### Computed maximum atomic spin moment and maximum shift of a host atom for point defects in crystals that contain iron

Below are maximum atomic spin moment and maximum shift of a host atom of 12 point defects in crystals that contain iron, calculated with PBEsol using Quantum ESPRESSO.

```
crystal,crystal structure,defect,max. spin moment of an atom (μB),max. shift of a host atom (Å)
LiFeF3,P2_13,"Li vacancy, cell of 39 atoms",3.5,0.2
CrFeO3,R-3,"Cr interstitial, cell of 41 atoms",3.4,1.9
FePd3,Cu3Au type,"Pd-on-Fe antisite, cell of 32 atoms",3.3,0.0
FeOF,Pmn2_1,"Fe vacancy, cell of 23 atoms",3.2,0.2
FeNi6Pt,P4/mmm,"Fe vacancy, cell of 31 atoms",2.8,0.0
AlFeCo2,Heusler,"Al vacancy, cell of 31 atoms",2.7,0.1
FeCo2Ni,I-4m2,"Co vacancy (site 1 of 2), cell of 31 atoms",2.7,0.0
FeCo,Cmmm,"Fe-on-Co antisite, cell of 32 atoms",2.6,0.0
Al2FeB6,C2/m,"B vacancy (site 2 of 3), cell of 26 atoms",2.0,0.2
FeAgO2,R-3m,"Fe vacancy, cell of 27 atoms",1.2,0.2
VFeSb,half-Heusler,"Fe vacancy, cell of 23 atoms",0.7,0.2
CrAlFe2,Heusler,"Cr vacancy, cell of 31 atoms",0.0,0.1
```

Sorting by the maximum shift of a host atom does not sort the maximum atomic spin moment in any clear way.